### Young's modulus, mean nearest-neighbour distance and maximum zone-centre phonon frequency without LO shift computed for a set of crystals of space group Pmn2_1

The table lists the Young's modulus, mean nearest-neighbour distance and maximum zone-centre phonon frequency without LO shift of 14 crystals of space group Pmn2_1, calculated with MACE-MPA-0 in MACE 0.3.16. These results do not establish that every crystal listed can be synthesised. Some of the crystals are known only from calculations.

| crystal | Young's modulus (GPa) | mean nearest-neighbour distance (Å) | max. phonon at Γ, no LO shift (cm⁻¹) |
|---|---|---|---|
| NiCuAgSn | 68 | 2.676 | 183 |
| ZrHfAs4 | 168 | 2.727 | 218 |
| GaNiPdAs | 96 | 2.428 | 221 |
| MnGaFeBi | 64 | 2.602 | 224 |
| RuTeSe | 176 | 2.540 | 240 |
| VFeAs2 | 183 | 2.408 | 241 |
| AlCo2Sb | 141 | 2.478 | 291 |
| HfNiSiGe | 67 | 2.443 | 306 |
| Ru2SbP | 166 | 2.483 | 328 |
| ZrTaIr2Si2 | 292 | 2.536 | 379 |
| TiVCo2Si2 | 229 | 2.366 | 423 |
| Co2SeC | 92 | 1.998 | 430 |
| TaIrO4 | 204 | 1.984 | 719 |
| TaVO4 | 171 | 1.926 | 781 |

Crystals with a higher maximum zone-centre phonon frequency without LO shift tend to have a smaller mean nearest-neighbour distance. The tendency does not hold for ZrTaIr2Si2 and GaNiPdAs. Although ZrTaIr2Si2 has a higher maximum zone-centre phonon frequency without LO shift, 379 cm⁻¹ against 221 cm⁻¹, its mean nearest-neighbour distance of 2.536 Å is larger than the 2.428 Å of GaNiPdAs. Among these crystals, the maximum zone-centre phonon frequency without LO shift is highest for TaVO4 (781 cm⁻¹) and lowest for NiCuAgSn (183 cm⁻¹). Averaged over the 3 crystals that contain tantalum, the maximum zone-centre phonon frequency without LO shift is 626 cm⁻¹. The remaining crystals average 282 cm⁻¹.